# Results for films that contain bismuth: surface energy, mean nearest-neighbour distance and work function

The following table holds calculated surface energy, mean nearest-neighbour distance and work function for 10 films that contain bismuth. The calculations used PBE and were run in VASP 6.6.1.

| crystal | crystal structure | film | surface energy (J/m²) | mean nearest-neighbour distance (Å) | work function (eV) |
|---|---|---|---|---|---|
| Al2InBi2As(010) | Cm | 6.7 Å | 0.39 | 2.6229 | 4.52 |
| AgBiS2(11-20) | R-3m | 6.1 Å | 0.55 | 2.6871 | 4.52 |
| GaNi2Bi(100) | Pmn2_1 | 6.1 Å | 0.93 | 2.4691 | 4.41 |
| CuAuSnBi(11-20) | P3m1 | 8.9 Å | 0.54 | 2.7004 | 4.37 |
| MnBi(10-10) | NiAs type | 3.7 Å | 0.57 | 2.8095 | 4.11 |
| ZnBi(010) | Pbca | 12.2 Å | 0.20 | 2.6961 | 4.06 |
| AlInBi2(11-20) | R-3m | 6.4 Å | 0.41 | 2.9313 | 4.04 |
| Zr2Rh2BiSb(11-20) | R3m | 6.8 Å | 1.44 | 2.6895 | 3.94 |
| AlWBi(100) | I4mm | 8.8 Å | 1.46 | 2.7125 | 3.90 |
| CePdBi(110) | half-Heusler | 12.1 Å | 0.91 | 2.8861 | 3.30 |

Of the crystals in the table, AlInBi2(11-20) has the largest mean nearest-neighbour distance, 2.9313 Å, and GaNi2Bi(100) the smallest mean nearest-neighbour distance, 2.4691 Å. The work function and the mean nearest-neighbour distance mostly move in opposite directions: crystals with a larger work function usually show a smaller mean nearest-neighbour distance. The tendency does not hold for MnBi(10-10) and Zr2Rh2BiSb(11-20). Although MnBi(10-10) has a larger work function (4.11 eV, compared with 3.94 eV), its mean nearest-neighbour distance is larger: 2.8095 Å against 2.6895 Å.